Calculated band gap, elastic constant C44, bulk modulus and elastic constant C11 of crystals that contain oxygen

The table lists the band gap, elastic constant C44, bulk modulus and elastic constant C11 of 11 crystals that contain oxygen. All values were calculated with LDA in CP2K.

| crystal | structure | band gap (eV) | C44 (GPa) | bulk modulus (GPa) | C11 (GPa) |
|---|---|---|---|---|---|
| YTiO3 | cubic perovskite | 0.0 | 43 | 226 | 421.0 |
| CaIn2O4 | spinel | 2.0 | 59 | 140 | 168.3 |
| SiGeO4 | F-43m | 4.8 | 67 | 134 | 163.5 |
| Cd2BiSbO6 | R3 | 1.5 | 32 | 124 | 227.9 |
| CaPbO3 | R-3 | 1.9 | 53 | 123 | 223.3 |
| TiSiO4 | F-43m | 4.1 | 33 | 121 | 143.7 |
| CdBiO3 | R3 | 0.7 | 31 | 117 | 211.3 |
| TlBiO3 | cubic perovskite | 0.0 | 49 | 112 | 219.0 |
| CsBiO3 | cubic perovskite | 0.0 | 59 | 93 | 198.9 |
| GaNO4 | I-4 | 4.2 | 35 | 61 | 97.9 |
| BiBrO | P4/nmm | 2.0 | 25 | 51 | 130.7 |

The data show a tendency for the elastic constant C11 and the band gap to move in opposite directions. A crystal with a higher elastic constant C11 mostly has a smaller band gap. The trend does not hold for Cd2BiSbO6 relative to CsBiO3. The elastic constant C11 is higher for Cd2BiSbO6 (227.9 GPa) than for CsBiO3 (198.9 GPa). The band gap of Cd2BiSbO6 (1.5 eV) is nonetheless larger than that of CsBiO3 (0.0 eV). The elastic constant C11 ranges from 97.9 GPa for GaNO4 to 421.0 GPa for YTiO3.